Calculated values (PBE, VASP 6.6.1) of the formation energy, density and volume per atom are listed for 9 crystals of space group Cm that contain antimony. The mean atomic mass follows directly from the formula and was not calculated.

| crystal | formation energy (eV/atom) | density (g/cm³) | mean atomic mass (u) | volume per atom (Å³) |
|---|---|---|---|---|
| AlIn4Sb5 | -0.1282 | 5.18 | 109.5 | 35.1 |
| Ge2Sb2Te4Se | -0.0871 | 5.74 | 108.7 | 31.4 |
| AlIn3Sb4 | -0.1255 | 5.12 | 107.3 | 34.8 |
| Ge2Sb2Te4S | -0.0701 | 5.55 | 103.5 | 30.9 |
| GeSnSb2Te2Se3 | -0.1960 | 5.65 | 103.0 | 30.3 |
| Ge2BiSbSe5 | -0.2455 | 5.67 | 96.8 | 28.3 |
| AlGa2Sb3 | -0.1502 | 4.89 | 88.6 | 30.1 |
| Al3Ga2SbAs2P2 | -0.3877 | 3.89 | 55.4 | 23.6 |
| B5SbP6 | -0.1109 | 3.51 | 30.1 | 14.3 |

Range of the volume per atom: from 14.3 Å³ for B5SbP6 to 35.1 Å³ for AlIn4Sb5. The volume per atom tends to be larger where the mean atomic mass is higher. Ge2Sb2Te4Se and AlIn3Sb4 go against this. Ge2Sb2Te4Se has the higher mean atomic mass (108.7 u against 107.3 u), yet its volume per atom is smaller: 31.4 Å³ against 34.8 Å³.